Using VASP, the density and volume per atom were calculated at the revPBE level for 10 crystals with the diamond structure, and the values are summarised in the following table.

```json
[
  {"crystal": "Mg", "density (g/cm³)": 0.96, "volume per atom (Å³)": 41.91},
  {"crystal": "Cd", "density (g/cm³)": 4.58, "volume per atom (Å³)": 40.79},
  {"crystal": "Sc", "density (g/cm³)": 1.91, "volume per atom (Å³)": 39.05},
  {"crystal": "Sn", "density (g/cm³)": 5.22, "volume per atom (Å³)": 37.75},
  {"crystal": "Hf", "density (g/cm³)": 8.21, "volume per atom (Å³)": 36.11},
  {"crystal": "Se", "density (g/cm³)": 4.02, "volume per atom (Å³)": 32.63},
  {"crystal": "Ag", "density (g/cm³)": 5.64, "volume per atom (Å³)": 31.77},
  {"crystal": "Nb", "density (g/cm³)": 5.86, "volume per atom (Å³)": 26.31},
  {"crystal": "W", "density (g/cm³)": 12.11, "volume per atom (Å³)": 25.21},
  {"crystal": "Pt", "density (g/cm³)": 13.22, "volume per atom (Å³)": 24.50}
]
```

Crystals with a larger volume per atom generally have a lower density. Sn and Se depart from this pattern: with 37.75 Å³ against 32.63 Å³, Sn has the larger volume per atom, yet its density of 5.22 g/cm³ is higher than the 4.02 g/cm³ found for Se. Since density is the mean atomic mass divided by the volume per atom, the heavier atoms of Sn (118.71 u, compared with 78.97 u for Se) account for its greater density, even though each atom occupies more space. Pt shows the highest density (13.22 g/cm³) and Mg the lowest (0.96 g/cm³). revPBE usually gives volumes slightly larger than measured, and so densities slightly too low.